Runs with AM05 in VASP 6.6.1 give the mean nearest-neighbour distance, density and minimum direct gap of 17 crystals that contain oxygen shown below. The atomic mass column needs no calculation. Each value derives from the formula.

| crystal | mean atomic mass (u) | mean nearest-neighbour distance (Å) | density (g/cm³) | minimum direct gap (eV) |
|---|---|---|---|---|
| Ca2SiO4 (I4/mmm) | 24.61 | 1.938 | 3.87 | 5.12 |
| CaTiO3 (cubic perovskite) | 27.19 | 2.085 | 3.95 | 2.26 |
| Nb2O5 (C2/m) | 37.97 | 1.857 | 4.53 | 2.90 |
| CaZrAl2O6 (P4/mmm) | 28.13 | 1.967 | 4.80 | 2.42 |
| BaSrZr2O6 (Pmm2) | 50.34 | 2.212 | 5.78 | 3.49 |
| Zr3TiO8 (Pm-3m) | 37.46 | 2.141 | 5.96 | 1.65 |
| NbGaO4 (P-4m2) | 37.77 | 1.924 | 6.16 | 2.33 |
| LiTaO3 (cubic perovskite) | 47.18 | 2.129 | 6.44 | 3.05 |
| Hf2TiSiO8 (I-4m2) | 46.74 | 1.779 | 6.84 | 3.76 |
| WO3 (P2_1/c) | 57.96 | 1.803 | 6.94 | 1.32 |
| Sr2HfSnO6 (I4/m) | 56.84 | 2.167 | 7.04 | 4.17 |
| Ba2TaBiO6 (Pmm2) | 76.06 | 2.130 | 7.11 | 2.32 |
| Ba2ZrHfO6 (P4/mmm) | 64.04 | 2.251 | 7.34 | 3.47 |
| SrHfO3 (cubic perovskite) | 62.82 | 2.219 | 7.57 | 3.99 |
| ZrSnPb2O6 (P4/mmm) | 72.03 | 2.210 | 8.63 | 2.44 |
| AlPb2SbO6 (P4/mmm) | 65.91 | 2.090 | 9.02 | 1.06 |
| Hf2TiO6 (P-3m1) | 55.65 | 2.103 | 9.17 | 1.98 |

Knowing the minimum direct gap of a crystal here says little about its mean nearest-neighbour distance. Of all entries, Ca2SiO4 has the largest minimum direct gap, 5.12 eV, and AlPb2SbO6 the smallest, 1.06 eV. The 3 crystals that contain strontium have a mean minimum direct gap of 3.88 eV, the rest 2.58 eV.